Calculated defect formation energy and maximum shift of a host atom for point defects in crystals that contain sulfur

Recorded below are the defect formation energy and maximum shift of a host atom of 11 point defects in crystals that contain sulfur. Every value was calculated with PET-OMat-S using UPET 0.3.1.

| crystal | crystal structure | defect | defect formation energy (eV) | max. shift of a host atom (Å) |
|---|---|---|---|---|
| SnSeS | – | Se-on-S antisite (site 2 of 3), sheet, cell of 27 atoms | 0.05 | 0.03 |
| Pb8Te4Se3S | C2/m | S-on-Se antisite (site 1 of 2), cell of 32 atoms | 0.10 | 0.06 |
| Zn2SeS | P-4m2 | Se-on-S antisite, +3% biaxial strain in the (001) plane, cell of 32 atoms | 0.14 | 0.09 |
| MgCdS2 | P3m1 | Cd-on-Mg antisite, cell of 36 atoms | 1.54 | 0.10 |
| In2CuAgS4 | I-4 | Ag vacancy, cell of 31 atoms | 0.57 | 0.13 |
| CdS | wurtzite | Li interstitial, cell of 37 atoms | -0.62 | 0.14 |
| PbS | I4/mmm | Pb vacancy, +2.25% biaxial strain in the (001) plane, cell of 31 atoms | 2.26 | 0.15 |
| CdHgSeS | P3m1 | Li interstitial, cell of 37 atoms | -1.17 | 0.17 |
| Na2SO4 | Fddd | Na interstitial, cell of 43 atoms | 0.12 | 0.43 |
| HfS2 | – | S-on-Hf antisite, sheet, cell of 36 atoms | 6.92 | 0.52 |
| Zr2HfS6 | P-3m1 | S vacancy (next to 1 Hf, 3 S and 3 Zr), cell of 35 atoms | -0.19 | 0.70 |

The defect formation energy and the maximum shift of a host atom show no evident connection here. The S-on-Hf antisite in HfS2 shows the highest defect formation energy in the table (6.92 eV), the Li interstitial in CdHgSeS the lowest (-1.17 eV). The defects considered carry no charge. Their energies are stated for atoms exchanged with the pure elements.